Table of mean nearest-neighbour distance and ionisation energy for sheets that contain sulfur

All entries in the table come from r2SCAN calculations in GPAW and give the mean nearest-neighbour distance and ionisation energy of 12 sheets that contain sulfur.

| crystal | mean nearest-neighbour distance (Å) | ionisation energy (eV) |
|---|---|---|
| Bi2S3 | 2.782 | 6.6 |
| ZrSnSe3S | 2.606 | 6.3 |
| Zr4SeS7 | 2.574 | 6.7 |
| Pt2SnSe4S2 | 2.468 | 6.3 |
| Ga2InSe2S | 2.437 | 6.1 |
| Ga3TeSeS | 2.436 | 5.9 |
| Ga2TeS | 2.431 | 5.8 |
| W2SeS3 | 2.427 | 5.8 |
| VSeS | 2.407 | 6.0 |
| Ga2SeS | 2.405 | 6.2 |
| Al3Se2S | 2.395 | 6.1 |
| VReS4 | 2.349 | 5.8 |

A larger mean nearest-neighbour distance mostly goes with a higher ionisation energy, though not in every case. Compared with Ga2SeS, Ga3TeSeS has a larger mean nearest-neighbour distance (2.436 Å versus 2.405 Å) and yet a lower ionisation energy (5.9 eV versus 6.2 eV).